### Formation energy and minimum direct gap calculated for crystals of three elements

The table below gives the formation energy and minimum direct gap of 15 crystals of three elements. All values were obtained from WC calculations carried out in SIESTA 5.4.2.

| crystal | structure | formation energy (eV/atom) | minimum direct gap (eV) |
|---|---|---|---|
| Mg3HgF8 | C2/m | -3.1014 | 3.6 |
| KLaO2 | R-3m | -2.8096 | 3.8 |
| Sr2Cl2O | Cmmm | -2.7800 | 3.7 |
| TiZnO3 | R-3 | -2.5884 | 3.2 |
| HfGeO4 | Cmmm | -2.5567 | 1.3 |
| ScBiO3 | R-3c | -2.4491 | 2.0 |
| Li2AgF3 | P6_3/mcm | -2.3077 | 1.9 |
| CaHgO2 | R-3m | -1.8824 | 2.8 |
| Sr2AsBr | R-3m | -1.7956 | 1.4 |
| Hf5GeN8 | F-43m | -1.6770 | 0.6 |
| MgZn2S3 | I-4m2 | -1.0258 | 2.5 |
| HfSn3S8 | R-3m | -0.7356 | 0.5 |
| Cu7AgO4 | R-3m | -0.3614 | 0.4 |
| B5Sb2P3 | R3m | 0.0168 | 1.3 |
| Si2Ge3Sn | I-4m2 | 0.0601 | 0.2 |

In general, the minimum direct gap tends to be smaller where the formation energy is higher. MgZn2S3 and HfGeO4 depart from this pattern: with -1.0258 eV/atom against -2.5567 eV/atom, MgZn2S3 has the higher formation energy, yet its minimum direct gap of 2.5 eV is larger than the 1.3 eV found for HfGeO4. Crystals that contain germanium, of which there are 3, show a mean minimum direct gap of 0.7 eV, against 2.3 eV for the rest of the table. The formation energy of TiZnO3 (-2.5884 eV/atom) is close to that of HfGeO4 (-2.5567 eV/atom), whereas their minimum direct gaps differ appreciably (3.2 eV and 1.3 eV).